Computed lattice parameter a, minimum direct gap and density across crystals of space group P3m1

Below are 6 crystals of space group P3m1 with their lattice parameter a, minimum direct gap and density, as calculated in SIESTA with revPBE+D3. The mean atomic mass in the table comes straight from the formula, not from the calculations.

| crystal | mean atomic mass (u) | a (Å) | minimum direct gap (eV) | density (g/cm³) |
|---|---|---|---|---|
| CaZnO2 | 34.36 | 3.524 | 1.968 | 3.84 |
| MgZnO2 | 30.42 | 3.306 | 1.950 | 4.11 |
| Al2InAs3 | 65.59 | 4.138 | 0.871 | 4.33 |
| MgZn2Te2Se | 81.54 | 4.316 | 0.826 | 4.76 |
| MgCd2Te2Se | 97.22 | 4.504 | 0.732 | 5.04 |
| Zn3TeSeS | 72.46 | 4.035 | 0.676 | 5.19 |

The order by density is the exact reverse of the order by minimum direct gap for every crystal in the table. The minimum direct gap ranges from 0.676 eV for Zn3TeSeS up to 1.968 eV for CaZnO2.